**Calculated volume per atom and density for crystals that contain zinc**

This entry collects volume per atom and density of 12 crystals that contain zinc. We calculated everything with PET-OMAD-S, using UPET. Mean atomic mass comes straight from the formula, not from the calculations.

```
crystal             mean atomic mass (u)  volume per atom (Å³)  density (g/cm³)
Mg3ZnO4 (R-3m)                     25.29                 9.461              4.4
CaZn3O4 (Pm-3m)                    37.53                10.691              5.8
MgZn3S4 (I-42m)                    43.59                20.019              3.6
ZnCo2S4 (spinel)                   44.50                15.176              4.9
ScZn3 (P6_3/mmc)                   60.27                15.691              6.4
Zn4Se3S (P-43m)                    66.31                21.543              5.1
Mg2ZnTe2S (P3m1)                   66.88                27.960              4.0
ZnGa2Se4 (I-4)                     74.39                23.507              5.3
SrZnGaPt (R3m)                    104.45                22.177              7.8
ZnCuAgSnTe4 (Ama2)                108.24                29.677              6.1
Zn3CdHgTe5 (Cm)                   114.71                30.404              6.3
ZnHg3Te2Se2 (Cm)                  135.04                29.855              7.5
```

Volume per atom and mean atomic mass tend to go up together here: where the volume per atom is larger, the mean atomic mass is mostly higher as well. Not every pair follows it. For Mg2ZnTe2S the volume per atom is 27.960 Å³ and for SrZnGaPt it is 22.177 Å³, but the mean atomic mass of Mg2ZnTe2S (66.88 u) is lower than that of SrZnGaPt (104.45 u).